A look at birefringence, static permittivity, elastic constant C11 and mean nearest-neighbour distance across crystals of two elements

We calculated birefringence, static permittivity, elastic constant C11 and mean nearest-neighbour distance for 6 crystals of two elements with PBEsol, using VASP 6.6.1, and put the results in the table below.

| crystal | structure | birefringence, extraordinary less ordinary index | static relative permittivity | C11 (GPa) | mean nearest-neighbour distance (Å) |
|---|---|---|---|---|---|
| SrC2 | I4/mmm | 0.20 | 9.76 | 89.39 | 1.756 |
| SiS2 | P3_221 | 0.17 | 9.30 | 47.35 | 2.143 |
| SiO2 | P4_2/mnm | 0.05 | 10.60 | 424.64 | 1.768 |
| MgS | P6_3mc | 0.01 | 6.67 | 84.81 | 2.444 |
| SrSe | rock salt | 0.00 | 11.45 | 106.93 | 3.102 |
| ZrO2 | I4_1/amd | −0.05 | 15.55 | 332.70 | 2.067 |

Of all the crystals listed, SiO2 comes out with the highest elastic constant C11, 424.64 GPa, while SiS2 has the lowest, 47.35 GPa. Roughly speaking, crystals with a higher elastic constant C11 tend to have a higher static permittivity too. One exception is SiO2 against SrSe: SiO2 has the higher elastic constant C11 (424.64 GPa versus 106.93 GPa), but its static permittivity is lower, 10.60 versus 11.45.